# Computed minimum optical phonon frequency and band gap across crystals of space group P6_3/mmc

For 10 crystals of space group P6_3/mmc, the minimum optical phonon frequency and band gap were calculated with LDA using CP2K 2026.2, and the results are collected in the following table.

| crystal | min. optical phonon at Γ (cm⁻¹) | band gap (eV) |
|---|---|---|
| BP | 41.88 | 0.000 |
| ScAl3C3 | 40.04 | 0.000 |
| MoS2 | 37.12 | 0.693 |
| CrSe2 | 27.22 | 0.591 |
| MoSe2 | 27.22 | 0.750 |
| MoTe2 | 26.03 | 0.647 |
| GaS | 20.64 | 1.376 |
| InTe | 15.46 | 0.203 |
| BSb | -83.73 | 0.000 |
| AlP | -259.62 | 0.000 |

The band gap shows no steady trend through MoS2 0.693 eV, MoSe2 0.750 eV, MoTe2 0.647 eV, where a single element descends its group. Comparing band gap with minimum optical phonon frequency across the table reveals no clear pattern. Negative entries in the phonon frequency table denote imaginary frequencies. An imaginary frequency means that the structure is not stable in the form considered here.